I calculated the elastic constant C33 and elastic constant C12 of 16 crystals that contain oxygen with LDA, running VASP, and set out the values in the table below.

```
crystal    structure  C33 (GPa)  C12 (GPa)
MgZn2CdO4     P4/mmm      267.4        125
BaGaO2F       P4/mmm      228.1        138
AlIn3O6           R3      252.5        168
Ca2TiSnO6     P4/mmm      360.9        153
Ca2MgO3        P-3m1      273.9         88
GaInO3           R3c      252.9        173
MgZnGe2O6         R3      296.6        161
Ca2ZrSnO6     P4/mmm      358.0        160
ZnCdO2          P3m1      223.6        105
Ca2ZnO3        P-3m1      249.3        127
TiO2          P6_222      109.8         64
ZnO         P4_2/mnm      254.1        116
AlGaAu2O4       R-3m      529.4        112
ScInO3           R3c      241.3        168
NbAlPb2O6     P4/mmm      320.5        118
ScTaSi2O8      I-4m2      515.8         88
```

- The elastic constant C33 gives little indication of the elastic constant C12 here. The two do not appear to be related in any clear way.
- The highest elastic constant C12 in the table belongs to GaInO3 and the lowest to TiO2.
- The 3 crystals that contain indium have a mean elastic constant C12 of 170 GPa, the others one of 120 GPa.